### Table of maximum atomic spin moment and gap between filled and empty levels for point defects in crystals that contain aluminium

Calculations with r2SCAN+D3(BJ) in the unnamed code gave maximum atomic spin moment and gap between filled and empty levels for 9 point defects in crystals that contain aluminium, as tabulated below. Before the calculations, each structure was relaxed with r2SCAN.

<table>
<tr><th>crystal</th><th>crystal structure</th><th>defect</th><th>max. spin moment of an atom (μB)</th><th>gap between filled and empty levels (eV)</th></tr>
<tr><td>Sc3Al2GaN6</td><td>R3</td><td>Sc vacancy, cell of 23 atoms</td><td>0.60</td><td>0.05</td></tr>
<tr><td>Mg2Al3GaO8</td><td>R-3m</td><td>Al vacancy, cell of 27 atoms</td><td>0.49</td><td>0.00</td></tr>
<tr><td>Al3BN4</td><td>Cmc2_1</td><td>B vacancy, cell of 31 atoms</td><td>0.44</td><td>0.10</td></tr>
<tr><td>Al3GaO6</td><td>Cm</td><td>Cd-doped, cell of 40 atoms</td><td>0.38</td><td>0.12</td></tr>
<tr><td>Sc3AlIn2N6</td><td>P31m</td><td>N interstitial, cell of 37 atoms</td><td>0.22</td><td>0.65</td></tr>
<tr><td>AlGa2N3</td><td>Imm2</td><td>Hg-doped, cell of 30 atoms</td><td>0.19</td><td>0.00</td></tr>
<tr><td>Sr2NbAlO6</td><td>Fm-3m</td><td>Zn-doped, cell of 40 atoms</td><td>0.18</td><td>0.00</td></tr>
<tr><td>AlGa7N8</td><td>Cm</td><td>Si-doped, cell of 48 atoms</td><td>0.17</td><td>0.42</td></tr>
<tr><td>AlGa2InAs4</td><td>P-4m2</td><td>As vacancy (next to 2 Ga and 2 In), cell of 63 atoms</td><td>0.08</td><td>0.02</td></tr>
</table>

The 5 crystals that contain nitrogen have a mean gap between filled and empty levels of 0.24 eV. The others average 0.03 eV. The data show no consistent pattern between gap between filled and empty levels and maximum atomic spin moment.